Computed band gaps for a set of crystals of space group P4/nmm that contain arsenic

We calculated the band gaps of 6 crystals of space group P4/nmm that contain arsenic with PBEsol in FLEUR. The results are collected in the table below. Before these calculations, the structures had been relaxed with r2SCAN, which is a different method. The mean atomic mass follows from the chemical formula alone, so it is not a calculated result.

```
crystal   mean atomic mass (u)  band gap (eV)
KMgAs                       46            1.2
NaMgAs                      41            1.0
BaCdAsF                     86            0.9
TaSiAs                      95            0.0
ZrCuSiAs                    64            0.0
Lu2BiAs                    158            0.0
```

As a rule of thumb for this table, the larger the band gap, the lower the mean atomic mass. Not every pair of crystals follows it. The tendency does not hold for KMgAs and NaMgAs. For KMgAs, the band gap is 1.2 eV and the mean atomic mass is 46 u. For NaMgAs, they are 1.0 eV and 41 u. So KMgAs has the larger band gap but the higher mean atomic mass.